Calculated density of states near the Fermi level and maximum atomic spin moment for 13 point defects in crystals that contain nickel are tabulated here. Method: PBEsol, program: SIESTA. Relaxation was done separately, with PBE, ahead of these calculations.

| crystal | crystal structure | defect | DOS within 0.4 eV of the Fermi level (states/eV per atom) | max. spin moment of an atom (μB) |
|---|---|---|---|---|
| AlNiAg | I4mm | Co-doped, cell of 27 atoms | 0.4 | 0.5 |
| Ba4FeNiO8 | Pc | O vacancy (site 4 of 8), cell of 27 atoms | 0.3 | 2.9 |
| Fe2Ni | I4/mmm | 20% Cu | 0.8 | 2.6 |
| FeNiB2 | Amm2 | Co-doped, cell of 24 atoms | 0.5 | 1.1 |
| Ti3NiCu2S8 | R-3m | Cd-doped, cell of 28 atoms | 0.5 | 0.5 |
| MnNi6Se8 | Fm-3m | Se vacancy (5-fold site), cell of 29 atoms | 0.8 | 3.1 |
| Fe3Co2Ni | Cmmm | Fe-on-Co antisite, cell of 24 atoms | 0.9 | 2.8 |
| TaFeNiPt | P4mm | 12.5% Pd | 0.9 | 2.9 |
| NiPd | R-3m | 25% Cd | 1.4 | 0.8 |
| Fe5Ni4Pt | Pmmm | 25% Co | 0.9 | 2.8 |
| MnCo4Ni3 | P-4m2 | 16.7% Cu | 1.2 | 2.9 |
| AlNiCuRu | F-43m | Pd-doped, cell of 32 atoms | 1.1 | 0.5 |
| Ni | R-3m | H interstitial, +1.6% biaxial strain in the (111) plane, cell of 28 atoms | 1.5 | 0.7 |

Crystals that contain iron, 6 in all, show a mean maximum atomic spin moment of 2.5 μB. For the others the mean is 1.3 μB. Knowing the density of states near the Fermi level of a crystal here says little about its maximum atomic spin moment.